Calculated density of states near the Fermi level and distance to the site's neighbours for a set of point defects in crystals that contain titanium

Here are the calculated density of states near the Fermi level and distance to the site's neighbours for 12 point defects in crystals that contain titanium, obtained with PBEsol in VASP 6.6.1.

| crystal | crystal structure | defect | DOS within 0.4 eV of the Fermi level (states/eV per atom) | mean distance to neighbours (Å) |
|---|---|---|---|---|
| TiMoN2 | P-6 | 16.7% Nb | 0.182 | 2.13 |
| Li3Ti4O8 | C2/m | 12.5% Hf | 0.255 | 2.08 |
| TiSe2 | – | 25% Sc, sheet | 0.288 | 2.63 |
| TiNbC2 | R-3m | Mo-doped, cell of 28 atoms | 0.329 | 2.19 |
| Zr2HfTiN4 | P2/m | Cl-doped, cell of 32 atoms | 0.360 | 2.46 |
| TiTaNbC3 | P3m1 | 16.7% P | 0.375 | 2.56 |
| TiNiSi2 | P4/mmm | Nb-doped, cell of 32 atoms | 0.503 | 2.65 |
| Ti2SbP | P6_3/mmc | Ge-doped, cell of 32 atoms | 0.523 | 2.69 |
| Ti3CrN4 | Pm-3m | 25% Cl | 0.549 | 2.24 |
| Ti3TaSi4 | Pmmm | 16.7% Zr | 0.569 | 2.84 |
| Ti4AlSi3 | I4/mmm | Ga-doped, cell of 32 atoms | 0.636 | 2.75 |
| TiSe | Pnma | 25% Sn | 0.676 | 2.98 |

As a tendency, a higher density of states near the Fermi level goes with a larger distance to the site's neighbours. An exception is Ti3CrN4 with 25% Cl: its density of states near the Fermi level is higher than that of TiSe2 with 25% Sc (0.549 states/eV per atom against 0.288 states/eV per atom), yet its distance to the site's neighbours is smaller (2.24 Å against 2.63 Å). Of the crystals in the table, TiSe with 25% Sn has the largest distance to the site's neighbours, 2.98 Å, and Li3Ti4O8 with 12.5% Hf the smallest distance to the site's neighbours, 2.08 Å.